### Films with (0001) faces and their surface energy, minimum direct gap and ionisation energy

We ran PBE calculations in CP2K 2026.2 for 12 films with (0001) faces. The table shows the resulting surface energy, minimum direct gap and ionisation energy.

| crystal | crystal structure | film | surface energy (J/m²) | minimum direct gap (eV) | ionisation energy (eV) |
|---|---|---|---|---|---|
| LaCl3(0001) | P6_3/m | 4.4 Å | 0.114 | 5.208 | 8.339 |
| InCu3O2(0001) | R-3m | 9.8 Å | 0.118 | 0.211 | 4.543 |
| LiTaO3(0001) | R-3 | 4.8 Å | 0.252 | 4.500 | 6.710 |
| Li3Bi(0001) | P6_3/mmc | 8.5 Å | 0.332 | 1.050 | 3.174 |
| Na3P(0001) | P6_3/mmc | 4.4 Å | 0.368 | 0.479 | 2.616 |
| LuF3(0001) | P-3c1 | 10.3 Å | 0.450 | 6.841 | 8.863 |
| SnO2(0001) | P3_121 | 12.8 Å | 0.462 | 1.391 | 7.417 |
| AlN(0001) | P6_3/mmc | 10.4 Å | 0.836 | 3.691 | 5.455 |
| In2O3(0001) | R-3c | 12.1 Å | 1.058 | 1.107 | 6.382 |
| Rh2O3(0001) | R-3c | 9.3 Å | 1.248 | 0.434 | 4.999 |
| Al2O3(0001) | R-3c | 6.6 Å | 1.464 | 5.007 | 7.141 |
| MgTiO3(0001) | R-3 | 4.7 Å | 1.773 | 2.474 | 4.094 |

Crystals with a higher ionisation energy tend to have a larger minimum direct gap as well. The trend is not strict. For InCu3O2(0001) the ionisation energy is 4.543 eV, for Li3Bi(0001) it is 3.174 eV. So InCu3O2(0001) has the higher ionisation energy. But the minimum direct gap of InCu3O2(0001) (0.211 eV) is smaller than that of Li3Bi(0001) (1.050 eV).

Likewise, SnO2(0001) does not follow the trend when set against LiTaO3(0001). Its ionisation energy is higher (7.417 eV versus 6.710 eV). But its minimum direct gap is smaller (1.391 eV versus 4.500 eV). LuF3(0001) has the highest ionisation energy in the table, with 8.863 eV. Na3P(0001) has the lowest ionisation energy, with 2.616 eV.